The table below lists the density of states near the Fermi level and volume per atom of 16 crystals of space group I4/mmm, all calculated with PBEsol in the unnamed plane-wave code.

<table>
<tr><th>crystal</th><th>DOS within 0.2 eV of the Fermi level (states/eV per atom)</th><th>volume per atom (Å³)</th></tr>
<tr><td>LaPd2As2</td><td>0.322</td><td>19.0</td></tr>
<tr><td>Hf2WC3</td><td>0.345</td><td>11.4</td></tr>
<tr><td>Sr2MoO4</td><td>0.356</td><td>13.7</td></tr>
<tr><td>NiCu3</td><td>0.463</td><td>11.0</td></tr>
<tr><td>Al2Co</td><td>0.468</td><td>12.6</td></tr>
<tr><td>YRh2Ge2</td><td>0.473</td><td>17.1</td></tr>
<tr><td>TiGa2</td><td>0.535</td><td>15.8</td></tr>
<tr><td>YPt2Si2</td><td>0.583</td><td>16.8</td></tr>
<tr><td>ZrF2</td><td>0.624</td><td>12.4</td></tr>
<tr><td>Ru2Ge3</td><td>0.746</td><td>14.3</td></tr>
<tr><td>BaMnPb2</td><td>0.755</td><td>31.0</td></tr>
<tr><td>TaVGe</td><td>0.844</td><td>15.8</td></tr>
<tr><td>V7Mn</td><td>1.360</td><td>12.5</td></tr>
<tr><td>LaScSb</td><td>1.468</td><td>27.6</td></tr>
<tr><td>MnNi2</td><td>1.511</td><td>10.3</td></tr>
<tr><td>TmZrSb</td><td>3.891</td><td>24.8</td></tr>
</table>

As far as this table goes, the volume per atom doesn't follow the density of states near the Fermi level in any consistent way. TmZrSb has the highest density of states near the Fermi level in the table (3.891 states/eV per atom), and LaPd2As2 has the lowest density of states near the Fermi level (0.322 states/eV per atom). A similar density of states near the Fermi level doesn't mean a similar volume per atom here. Ru2Ge3 and BaMnPb2 have 0.746 states/eV per atom and 0.755 states/eV per atom, but 14.3 Å³ and 31.0 Å³.